### Crystals of space group Pmm2 that contain selenium, with calculated Young's modulus, lattice parameter a and longitudinal speed of sound

The Young's modulus, lattice parameter a and longitudinal speed of sound listed here for 7 crystals of space group Pmm2 that contain selenium are calculated values. We obtained them with r2SCAN in GPAW.

| crystal | Young's modulus (GPa) | a (Å) | longitudinal speed of sound (km/s) |
|---|---|---|---|
| ZnHgTeSe | 49.72 | 4.29 | 3.3 |
| Cd2Hg2SeS3 | 41.82 | 4.23 | 3.5 |
| ZnCdHg2SeS3 | 49.02 | 4.11 | 3.7 |
| ZnCdTeSe | 52.65 | 4.28 | 3.7 |
| ZnHgSeS | 56.31 | 4.03 | 3.7 |
| Zn2Hg2SeS3 | 58.88 | 4.03 | 3.9 |
| ZnCdSeS | 61.11 | 4.02 | 4.3 |

Of the crystals listed, ZnHgTeSe has the largest lattice parameter a (4.29 Å) and ZnCdSeS the smallest (4.02 Å). The lattice parameter a and the longitudinal speed of sound mostly move in opposite directions: a larger lattice parameter a usually comes with a lower longitudinal speed of sound. Compare ZnCdTeSe with Cd2Hg2SeS3. Although ZnCdTeSe has the larger lattice parameter a (4.28 Å, against 4.23 Å), its longitudinal speed of sound of 3.7 km/s is higher than the 3.5 km/s of Cd2Hg2SeS3. Not every crystal here is known to be makeable. These calculations cannot show that, and some of the entries exist only on paper.